## A computational survey of shear modulus, elastic constant C11, minimum optical phonon frequency and elastic constant C13 in crystals of space group R3m that contain arsenic

This table lists 14 crystals of space group R3m that contain arsenic together with their shear modulus, elastic constant C11, minimum optical phonon frequency and elastic constant C13, each computed with PET-MAD-S 1.6 as implemented in UPET 0.3.1.

| crystal | shear modulus (GPa) | C11 (GPa) | min. optical phonon at Γ (cm⁻¹) | C13 (GPa) |
|---|---|---|---|---|
| In5Sb4As | 21.7 | 79.1 | 26.99 | 26.70 |
| GaIn4Sb2As3 | 24.0 | 82.8 | 28.40 | 29.71 |
| ZnSnSbAs | 24.8 | 91.9 | 42.23 | 26.01 |
| Al3In2AsP4 | 37.4 | 127.3 | 43.66 | 36.74 |
| Hg2AsI | 7.6 | 54.2 | 14.14 | 10.14 |
| Al5In2As5P2 | 36.6 | 121.0 | 33.01 | 34.30 |
| AlGaSbAs | 33.9 | 109.3 | 60.27 | 29.57 |
| Al3Ga4As4P3 | 43.0 | 136.2 | 38.14 | 33.50 |
| AlGa2In2As5 | 33.0 | 109.0 | 36.97 | 31.29 |
| Al5Sb3As2 | 31.2 | 100.5 | 40.82 | 29.82 |
| GaIn4As5 | 26.6 | 96.1 | 32.23 | 32.10 |
| Ga4InSb4As | 27.7 | 88.4 | 30.13 | 25.71 |
| Al3B2AsP4 | 63.1 | 168.6 | 69.45 | 47.50 |
| Al4SbAsP2 | 38.1 | 121.7 | 54.12 | 35.15 |

In broad terms, the elastic constant C13 tends to be higher where the elastic constant C11 is higher. AlGaSbAs and GaIn4As5 run counter to this tendency. The elastic constant C11 of AlGaSbAs (109.3 GPa) exceeds that of GaIn4As5 (96.1 GPa), whereas the elastic constant C13 of AlGaSbAs (29.57 GPa) is lower than that of GaIn4As5 (32.10 GPa). The mean elastic constant C13 is 37.44 GPa for the 5 crystals that contain phosphorus and 26.78 GPa for all others. Across the table, the elastic constant C13 spans from 10.14 GPa in Hg2AsI up to 47.50 GPa in Al3B2AsP4.